For 14 point defects in crystals that contain tantalum, we calculated the maximum gap near the Fermi level and maximum atomic spin moment using SCAN as implemented in VASP 6.6.1, and the results are collected here. We used structures previously relaxed at the r2SCAN level.

| crystal | crystal structure | defect | max. gap near the Fermi level (eV) | max. spin moment of an atom (μB) |
|---|---|---|---|---|
| LaYTa2O8 | C2 | Zr-doped, cell of 24 atoms | 4.40 | 0.201 |
| K3TaO8 | I-42m | K vacancy (4-fold site), cell of 23 atoms | 3.82 | 0.110 |
| Y2TaNbO8 | C2 | H interstitial, cell of 25 atoms | 3.28 | 0.808 |
| ScTaO4 | P2/c | Mo-doped, cell of 24 atoms | 2.38 | 0.810 |
| YTaGe2O8 | I-4m2 | Ge vacancy (site 2 of 2), cell of 35 atoms | 2.23 | 0.695 |
| TaAlO4 | Pbcn | Ta vacancy, cell of 47 atoms | 1.94 | 0.997 |
| Cs3TaO8 | I-42m | Cl-doped, cell of 24 atoms | 1.85 | 0.454 |
| Ta2O5 | C2/c | 10% N | 1.73 | 0.548 |
| Ta2NbSbO10 | Cm | 5% N | 1.38 | 0.578 |
| K2TaNbO6 | Fm-3m | Ta vacancy, cell of 39 atoms | 1.32 | 0.523 |
| K3TaNb2O9 | Cm | 11.1% N | 0.91 | 0.618 |
| Ta3NbN4O4 | Cm | 25% C | 0.85 | 0.330 |
| TaNO | P2_1/c | P-doped, cell of 24 atoms | 0.69 | 0.288 |
| Sc2TaNbO8 | Immm | 12.5% N | 0.51 | 0.559 |

Here the maximum atomic spin moment and the maximum gap near the Fermi level appear largely unrelated. The maximum gap near the Fermi level ranges from 0.51 eV for Sc2TaNbO8 with 12.5% N to 4.40 eV for Zr-doped LaYTa2O8.